Here are 8 crystals with the rock-salt structure with their Fermi velocity and lattice parameter a. The values come from LDA calculations run in SIESTA 5.4.2.

```
crystal  mean Fermi velocity (×10⁵ m/s)  a (Å)
YZn                               3.265   5.77
GaSb                             11.853   5.69
HfSi                              4.510   5.25
ScS                               7.788   5.11
AgF                               2.224   4.80
HgO                               3.294   4.78
NiS                               7.111   4.61
WN                                8.438   4.30
```

Lattice parameter a and Fermi velocity show no clear connection in this set of crystals. Of all the crystals here, WN has the smallest lattice parameter a, 4.30 Å, and YZn the largest, 5.77 Å.